# Formation energy, band gap and net spin moment per atom of crystals that contain sodium

We calculated the formation energy, band gap and net spin moment per atom for 8 crystals that contain sodium, using PBEsol in GPAW 26.7.0, and collected the results in the table that follows.

| crystal | formation energy (eV/atom) | band gap (eV) | net moment per atom (μB) |
|---|---|---|---|
| KNaVF6 (F-43m) | -2.8709 | 0.000 | 0.111 |
| NaRu3Si2 (P6/mmm) | -0.0119 | 0.000 | 0.242 |
| Na2CoNiO4 (C2/m) | -1.2557 | 0.000 | 0.125 |
| NaVS2 (R3m) | -1.0440 | 0.000 | 0.500 |
| Na4VSiF12 (R-3m) | -2.8861 | 0.000 | 0.056 |
| Na2ReCl6 (Fm-3m) | -1.1499 | 0.611 | 0.333 |
| NaNiF3 (cubic perovskite) | -2.0528 | 1.364 | 0.000 |
| CsNaMnH6 (F-43m) | -0.0329 | 2.255 | 0.333 |

The formation energy and the net spin moment per atom go the same way on the whole, in that the higher the one, the larger the other, as a rule rather than without fail. An exception is NaRu3Si2: its formation energy is higher than that of NaVS2 (-0.0119 eV/atom against -1.0440 eV/atom), yet its net spin moment per atom is smaller (0.242 μB against 0.500 μB). If you run down the column, NaRu3Si2 has the highest formation energy at -0.0119 eV/atom, and Na4VSiF12 has the lowest at -2.8861 eV/atom. The mean formation energy is -2.6033 eV/atom for the 3 crystals that contain fluorine and -0.6989 eV/atom for all the rest.